Crystals of space group Amm2: Young's modulus, maximum zone-centre phonon frequency without LO shift, minimum optical phonon frequency and bulk modulus

PET-OMat-S calculations in UPET 0.3.1 supply the Young's modulus, maximum zone-centre phonon frequency without LO shift, minimum optical phonon frequency and bulk modulus for the 15 crystals of space group Amm2 of this table.

```json
[
  {"crystal": "Al11In", "Young's modulus (GPa)": 27.8, "max. phonon at Γ, no LO shift (cm⁻¹)": 296, "min. optical phonon at Γ (cm⁻¹)": 36.3, "bulk modulus (GPa)": 67.44},
  {"crystal": "Mg4SiGe3", "Young's modulus (GPa)": 47.1, "max. phonon at Γ, no LO shift (cm⁻¹)": 283, "min. optical phonon at Γ (cm⁻¹)": 36.8, "bulk modulus (GPa)": 47.93},
  {"crystal": "Zn2CdCuO4", "Young's modulus (GPa)": 53.6, "max. phonon at Γ, no LO shift (cm⁻¹)": 545, "min. optical phonon at Γ (cm⁻¹)": 34.5, "bulk modulus (GPa)": 100.21},
  {"crystal": "MgZnCd2O4", "Young's modulus (GPa)": 85.6, "max. phonon at Γ, no LO shift (cm⁻¹)": 493, "min. optical phonon at Γ (cm⁻¹)": 60.2, "bulk modulus (GPa)": 104.56},
  {"crystal": "La2Ni5Cu5", "Young's modulus (GPa)": 128.0, "max. phonon at Γ, no LO shift (cm⁻¹)": 291, "min. optical phonon at Γ (cm⁻¹)": 74.3, "bulk modulus (GPa)": 115.58},
  {"crystal": "KHf2FeO6", "Young's modulus (GPa)": 142.0, "max. phonon at Γ, no LO shift (cm⁻¹)": 804, "min. optical phonon at Γ (cm⁻¹)": 52.5, "bulk modulus (GPa)": 132.98},
  {"crystal": "MnFePd3Pt3", "Young's modulus (GPa)": 180.8, "max. phonon at Γ, no LO shift (cm⁻¹)": 208, "min. optical phonon at Γ (cm⁻¹)": 62.1, "bulk modulus (GPa)": 172.86},
  {"crystal": "TiWSi4", "Young's modulus (GPa)": 181.8, "max. phonon at Γ, no LO shift (cm⁻¹)": 411, "min. optical phonon at Γ (cm⁻¹)": 99.0, "bulk modulus (GPa)": 150.86},
  {"crystal": "CoNi5Si2Ge", "Young's modulus (GPa)": 202.4, "max. phonon at Γ, no LO shift (cm⁻¹)": 396, "min. optical phonon at Γ (cm⁻¹)": 134.2, "bulk modulus (GPa)": 190.01},
  {"crystal": "MnFeNi5Pd", "Young's modulus (GPa)": 218.6, "max. phonon at Γ, no LO shift (cm⁻¹)": 276, "min. optical phonon at Γ (cm⁻¹)": 131.2, "bulk modulus (GPa)": 171.83},
  {"crystal": "TiNbAl3RhRu4", "Young's modulus (GPa)": 260.6, "max. phonon at Γ, no LO shift (cm⁻¹)": 331, "min. optical phonon at Γ (cm⁻¹)": 95.1, "bulk modulus (GPa)": 202.78},
  {"crystal": "Co4Ru2WMo", "Young's modulus (GPa)": 337.1, "max. phonon at Γ, no LO shift (cm⁻¹)": 267, "min. optical phonon at Γ (cm⁻¹)": 112.1, "bulk modulus (GPa)": 254.81},
  {"crystal": "W2Si3Ge", "Young's modulus (GPa)": 356.5, "max. phonon at Γ, no LO shift (cm⁻¹)": 402, "min. optical phonon at Γ (cm⁻¹)": 137.0, "bulk modulus (GPa)": 203.01},
  {"crystal": "ZrTaNbN3", "Young's modulus (GPa)": 389.9, "max. phonon at Γ, no LO shift (cm⁻¹)": 642, "min. optical phonon at Γ (cm⁻¹)": 128.1, "bulk modulus (GPa)": 296.44},
  {"crystal": "Ta2W3CN4", "Young's modulus (GPa)": 485.6, "max. phonon at Γ, no LO shift (cm⁻¹)": 681, "min. optical phonon at Γ (cm⁻¹)": 77.1, "bulk modulus (GPa)": 352.07}
]
```

Where the minimum optical phonon frequency is higher, the Young's modulus is usually higher as well. Compared with Ta2W3CN4, CoNi5Si2Ge has the higher minimum optical phonon frequency (134.2 cm⁻¹ against 77.1 cm⁻¹) and still the lower Young's modulus (202.4 GPa against 485.6 GPa).

For the 3 crystals that contain oxygen, the mean minimum optical phonon frequency comes to 49.1 cm⁻¹. For the others it comes to 93.6 cm⁻¹. The minimum optical phonon frequency ranges from 34.5 cm⁻¹ for Zn2CdCuO4 to 137.0 cm⁻¹ for W2Si3Ge.